Calculated mean nearest-neighbour distance, ionisation energy, band gap and electron affinity for films that contain oxygen

Each row of the table is one of 17 films that contain oxygen, and the columns give the mean nearest-neighbour distance, ionisation energy, band gap and electron affinity. All values come from calculations with PBEsol, run in VASP.

| crystal | crystal structure | film | mean nearest-neighbour distance (Å) | ionisation energy (eV) | band gap (eV) | electron affinity (eV) |
|---|---|---|---|---|---|---|
| SnSiO4(010) | P2_1/c | 6.8 Å | 1.7855 | 7.92 | 2.019 | 5.9 |
| NbAlO4(100) | C2/m | 5.8 Å | 1.8404 | 7.58 | 3.681 | 3.9 |
| SnO2(001) | Pbcn | 10.5 Å | 2.0250 | 7.33 | 0.596 | 6.7 |
| CaCdS2O8(010) | Amm2 | 3.5 Å | 1.6270 | 7.32 | 3.200 | 4.1 |
| MgWO4(001) | P2/c | 9.9 Å | 1.8527 | 7.19 | 3.173 | 4.0 |
| YNbO4(100) | P2_1 | 10.2 Å | 1.9872 | 6.83 | 2.717 | 4.1 |
| SrGeTeO6(11-20) | P312 | 7.6 Å | 1.9157 | 6.78 | 1.516 | 5.3 |
| Ta2O5(100) | Pmmn | 7.7 Å | 1.8976 | 6.47 | 2.556 | 3.9 |
| Ti3Se2O4(001) | – | 7 Å, Se at the surface | 2.0356 | 6.18 | 0.617 | 5.6 |
| CrO2(001) | P4_2/mnm | 5.8 Å | 1.7547 | 6.16 | 0.563 | 5.6 |
| ScInO3(11-20) | R3m | 6.8 Å | 2.0170 | 6.15 | 2.335 | 3.8 |
| ZrHfO4(010) | P2_1/m | 7.2 Å | 2.0060 | 5.85 | 3.511 | 2.3 |
| ZrO2(100) | P4_2/nmc | 14.3 Å | 2.0388 | 5.77 | 3.438 | 2.3 |
| BaSrHfTiO6(100) | I-4 | 5.7 Å | 2.0148 | 4.92 | 3.589 | 1.3 |
| MgO(110) | rock salt | 14.9 Å | 2.0626 | 4.68 | 2.167 | 2.5 |
| Y2O3(001) | P-42_1c | 5.9 Å | 2.0589 | 4.12 | 2.493 | 1.6 |
| BaSrO2(110) | P4/mmm | 10.7 Å | 2.5308 | 3.07 | 2.031 | 1.0 |

As a general tendency, the ionisation energy is lower where the mean nearest-neighbour distance is larger. SnO2(001) and CrO2(001) go against this tendency. The mean nearest-neighbour distance of SnO2(001) (2.0250 Å) is larger than that of CrO2(001) (1.7547 Å), yet its ionisation energy (7.33 eV) is higher than the ionisation energy of CrO2(001) (6.16 eV). The largest mean nearest-neighbour distance in the table belongs to BaSrO2(110), at 2.5308 Å. The smallest belongs to CaCdS2O8(010), at 1.6270 Å.